**Band gap and volume per atom for a set of crystals that contain scandium**

Each row of the table below is one of 14 crystals that contain scandium. The columns give the band gap and volume per atom, which we calculated with PBEsol in VASP.

\begin{tabular}{lrr}
\hline
crystal & band gap (eV) & volume per atom (Å³) \\
\hline
LuSc2N3 (P-3m1) & 0.000 & 11.8 \\
Sc2CuGeN4 (P-6m2) & 0.000 & 12.1 \\
YScPb (I4/mmm) & 0.000 & 26.5 \\
NaSc2HgTe4 (P4/mmm) & 0.000 & 26.6 \\
Sc2PdSO3 (P-6m2) & 0.000 & 14.3 \\
Sc2ZnAl (P4/mmm) & 0.000 & 18.4 \\
ScCoTe (P-43m) & 0.000 & 19.1 \\
Sc8Te3Se5 (Imm2) & 0.000 & 21.5 \\
Sc2ZnIr (Heusler) & 0.000 & 17.0 \\
SrScSi4 (I-4m2) & 0.000 & 19.6 \\
Sc2Se3 (C2/m) & 0.632 & 23.5 \\
MgSc2SnO6 (Imm2) & 1.544 & 11.9 \\
Y3ScO6 (P3m1) & 3.647 & 12.7 \\
K3ScCl6 (Fm-3m) & 4.082 & 30.7 \\
\hline
\end{tabular}

We also compared the band gap with the volume per atom, but in this table the two showed no clear relation. Averaged over the 3 crystals that contain oxygen, the volume per atom was 13.0 Å³. Averaged over the others, it was 20.6 Å³. The volume per atom was largest for K3ScCl6 at 30.7 Å³ and smallest for LuSc2N3 at 11.8 Å³.